For 10 crystals that contain germanium, we calculated density and band gap with WC, using SIESTA. The results are given in the following table. The mean atomic mass listed in the table is not a calculated result. It follows directly from the chemical formula.

<table>
<tr><th>crystal</th><th>structure</th><th>density (g/cm³)</th><th>band gap (eV)</th><th>mean atomic mass (u)</th></tr>
<tr><td>TlGeI3</td><td>Cmcm</td><td>6.14</td><td>1.5</td><td>131.5</td></tr>
<tr><td>NiPtGe2</td><td>Pmn2_1</td><td>11.07</td><td>0.0</td><td>99.8</td></tr>
<tr><td>In2AgGe2</td><td>I4_1/amd</td><td>7.04</td><td>0.0</td><td>96.6</td></tr>
<tr><td>Ge3TeSeS</td><td>Cm</td><td>5.43</td><td>0.4</td><td>76.1</td></tr>
<tr><td>NiMoGe4</td><td>R-3m</td><td>7.43</td><td>0.0</td><td>74.2</td></tr>
<tr><td>TaSiGeC</td><td>R3m</td><td>7.34</td><td>0.0</td><td>73.4</td></tr>
<tr><td>Si7Ge9</td><td>Pm</td><td>4.02</td><td>0.2</td><td>53.1</td></tr>
<tr><td>SiGeSn2C4</td><td>P-4m2</td><td>5.88</td><td>1.1</td><td>48.3</td></tr>
<tr><td>ZnGeN2</td><td>I-42d</td><td>6.02</td><td>1.6</td><td>41.5</td></tr>
<tr><td>TiGeO4</td><td>P6_3mc</td><td>2.22</td><td>4.3</td><td>30.7</td></tr>
</table>

The band gap and the density tend to move in opposite directions: a larger band gap usually comes with a lower density. Not every pair follows the rule. For TlGeI3 the band gap is 1.5 eV and for Si7Ge9 it is 0.2 eV, yet the density of TlGeI3 (6.14 g/cm³) is higher than that of Si7Ge9 (4.02 g/cm³). The comparison of ZnGeN2 with Ge3TeSeS also runs against the tendency. Although the band gap of ZnGeN2 is larger (1.6 eV against 0.4 eV), its density of 6.02 g/cm³ is higher than the 5.43 g/cm³ found for Ge3TeSeS.